The table lists the Poisson's ratio and elastic constant C13 of 13 crystals that contain strontium, calculated with PET-OMAD-S in UPET 0.3.1.

```
crystal     structure  Poisson's ratio  C13 (GPa)
SrSi2          P6/mmm            0.360       19.6
SrPt2Si        P6_222            0.344      102.0
SrPdGe3          I4mm            0.341       61.1
Sr2Zn4InTl       R-3m            0.328       29.4
Sr2VInO6       P4/mmm            0.297       78.9
SrCuAgGe2       I-4m2            0.273       51.5
SrMg2InSn        I4mm            0.258       24.8
SrTiB4C4         P4/m            0.250       39.8
SrGaSnH          P3m1            0.230       24.9
SrAl2P2      P6_3/mmc            0.218       32.9
SrAl2As2     P6_3/mmc            0.216       29.5
SrSi2            R-3m            0.214       23.0
SrAl2C2         P-3m1            0.172       50.9
```

Of all crystals in the table, SrPt2Si has the highest elastic constant C13, at 102.0 GPa. SrSi2 (P6/mmm) has the lowest, at 19.6 GPa. The values show no clear connection between elastic constant C13 and Poisson's ratio. For SrCuAgGe2 and SrAl2C2, the elastic constant C13 is nearly the same (51.5 GPa, 50.9 GPa), whereas the Poisson's ratio is 0.273 for SrCuAgGe2 and 0.172 for SrAl2C2.